**Data for crystals of space group Pm that contain silicon: shear modulus and volume per atom**

In the table below, 13 crystals of space group Pm that contain silicon are listed together with their shear modulus and volume per atom, which were calculated with MACE-MPA-0 using MACE.

| crystal | shear modulus (GPa) | volume per atom (Å³) |
|---|---|---|
| Co6Ni2SiGe3 | 77.9 | 11.4 |
| Si4GePbN8 | 67.9 | 12.0 |
| ZrSi3Ge2N8 | 40.2 | 12.3 |
| PtIrRu2Si4 | 92.5 | 14.3 |
| PdPtRu2Si4 | 82.3 | 14.4 |
| Ta3NiSi4 | 63.4 | 14.5 |
| HfTi2IrSi4 | 55.0 | 15.0 |
| HfTa3Si3Ge | 87.2 | 15.9 |
| Hf3MoSi4 | 88.0 | 16.3 |
| ZrTaSi2 | 101.4 | 16.4 |
| Zr2Ti2Si3Ge | 89.0 | 16.5 |
| Hf4PtSi3 | 77.6 | 17.6 |
| Si5Sn3 | 26.9 | 25.5 |

The shear modulus ranges from 26.9 GPa for Si5Sn3 to 101.4 GPa for ZrTaSi2. The shear modulus and the volume per atom do not appear to be related in any clear way here. Co6Ni2SiGe3 (shear modulus 77.9 GPa, volume per atom 11.4 Å³) and Hf4PtSi3 (shear modulus 77.6 GPa, volume per atom 17.6 Å³) agree closely in the first property but not in the second.